The change in volume per atom and gap between filled and empty levels given here for 7 point defects in crystals that contain oxygen are results of r2SCAN0 calculations run in the unnamed plane-wave code.

```
crystal     crystal structure                      defect  change in volume (%)  gap between filled and empty levels (eV)
Ta2VO6               P4_2/mnm  Nb-doped, cell of 36 atoms                −0.077                                     2.469
Ba3SrTa2O9             P6_3/m  Se-doped, cell of 30 atoms                 3.296                                     4.423
WO3                    P4/ncc  Rh-doped, cell of 32 atoms                −0.899                                     1.451
Ca2PtO4                  Pbam   N-doped, cell of 28 atoms                 0.390                                     3.554
NbGaO4                   C2/m  Se-doped, cell of 36 atoms                 3.845                                     4.123
Bi2SiO5                Cmc2_1  Ge-doped, cell of 32 atoms                 1.712                                     5.127
PbTiO3                   P4mm  Si-doped, cell of 40 atoms                 0.925                                     2.442
```

In general, the gap between filled and empty levels is larger where the change in volume per atom is larger. The tendency does not hold for Se-doped NbGaO4 and Ge-doped Bi2SiO5. Although Se-doped NbGaO4 has a larger change in volume per atom, 3.845 % against 1.712 %, its gap between filled and empty levels of 4.123 eV is smaller than the 5.127 eV of Ge-doped Bi2SiO5. The change in volume per atom ranges from −0.899 % for Rh-doped WO3 to 3.845 % for Se-doped NbGaO4.